Calculated Poisson's ratio, transverse speed of sound and volume per atom: crystals of space group Pmm2

Here you find 8 crystals of space group Pmm2. For each of them, the Poisson's ratio, transverse speed of sound and volume per atom were calculated with PET-OMAD-S in UPET 0.3.1, and the table shows the results.

| crystal | Poisson's ratio | transverse speed of sound (km/s) | volume per atom (Å³) |
|---|---|---|---|
| Al4Sb3P | 0.2759 | 2.7 | 26.62 |
| In4Sb3P | 0.3054 | 1.9 | 32.01 |
| SiSnPbC | 0.3166 | 2.1 | 22.25 |
| Ga4Sb3P | 0.2706 | 2.3 | 26.12 |
| Al3InAs3P | 0.2845 | 2.9 | 23.44 |
| Ta5NbN6 | 0.2372 | 3.8 | 10.64 |
| Mg2Hg2Te2SeS | 0.3769 | 1.4 | 29.52 |
| CuRu3 | 0.3124 | 3.2 | 12.95 |

Crystals with a larger volume per atom tend to have a lower transverse speed of sound. Al4Sb3P and SiSnPbC go against this tendency. The volume per atom is 26.62 Å³ for Al4Sb3P and 22.25 Å³ for SiSnPbC, so it is larger for Al4Sb3P, but the transverse speed of sound of Al4Sb3P is higher: 2.7 km/s compared with 2.1 km/s.